Calculations with PBE+D3(BJ) in VASP gave the formation energy, density and band gap shown here for 9 crystals of space group Cm that contain bromine.

| crystal | formation energy (eV/atom) | density (g/cm³) | band gap (eV) |
|---|---|---|---|
| Sb4AsTe4Br | -0.13 | 6.3 | 0.26 |
| NbWBr2N2 | -0.40 | 7.9 | 0.00 |
| GaCuI3Br | -0.58 | 5.6 | 0.00 |
| AlAuBr2Cl2 | -0.91 | 4.9 | 1.33 |
| AlCuBr2Cl2 | -1.04 | 3.8 | 1.58 |
| AlAgBr2Cl2 | -1.09 | 4.1 | 2.45 |
| Y2C2IBr | -1.17 | 5.0 | 0.00 |
| La2C2IBr | -1.18 | 5.4 | 0.00 |
| ScCuBr2Cl2 | -1.47 | 3.8 | 0.68 |

Crystals with a higher density tend to have a smaller band gap. The tendency does not hold in every case. Compare Sb4AsTe4Br and Y2C2IBr: the former has the higher density (6.3 g/cm³ against 5.0 g/cm³), but its band gap is larger (0.26 eV against 0.00 eV). Splitting the table into the 3 crystals that contain aluminium and the rest gives a mean band gap of 1.79 eV for the first group and 0.16 eV for the second. Not all of the crystals listed are necessarily obtainable, and calculations of this kind cannot decide this. Some exist only on paper.